## Calculated minimum optical phonon frequency, elastic constant C13 and elastic constant C12 for crystals of space group P-62m

For 15 crystals of space group P-62m the minimum optical phonon frequency, elastic constant C13 and elastic constant C12 were computed with PET-OMAD-S, using UPET 0.3.1, and the results are listed below.

```
crystal     min. optical phonon at Γ (cm⁻¹)  C13 (GPa)  C12 (GPa)
Mg4PI5                                -92.0       12.4      25.55
BaNaP                                  64.9       22.5      26.23
SrAs                                   85.8       26.9      29.67
Lu3CuTe2S3                             21.3       27.7      49.85
Al3CuTe2S3                            -53.3       31.0     265.51
Hf3As2S3                               67.6       33.0      99.72
YGaSn                                  43.2       47.5      61.38
Re3As2S3                               78.0       96.2     187.80
Re3Sb2S3                               88.5      105.5     180.04
Re3P2S3                                74.2      120.2     194.63
Hf3Cu4As2                              82.3      124.7      97.50
HfMoSi                                 90.5      132.8     118.23
NbMoSi                                109.9      140.4     137.53
PdPtSi                                 53.8      175.4     201.64
Pt6Si2Sn                              -90.6      183.4     264.33
```

On the whole, the elastic constant C13 rises along with the elastic constant C12: where the elastic constant C12 is higher, the elastic constant C13 is usually higher too. Al3CuTe2S3 goes against this. Its elastic constant C12 is higher than that of HfMoSi (265.51 GPa against 118.23 GPa), yet its elastic constant C13 is lower (31.0 GPa against 132.8 GPa).

Of all the entries, Pt6Si2Sn comes out with the highest elastic constant C13 (183.4 GPa) and Mg4PI5 with the lowest (12.4 GPa). Along Re3P2S3 120.2 GPa, Re3As2S3 96.2 GPa, Re3Sb2S3 105.5 GPa, where one element goes down the group, the elastic constant C13 is not monotonic. If you take only the 4 crystals that contain silicon, their mean elastic constant C13 is 158.0 GPa. For the others it is 58.9 GPa.

If you see a negative number among the phonon frequencies, read it as an imaginary frequency. That tells you the structure is not stable as it stands.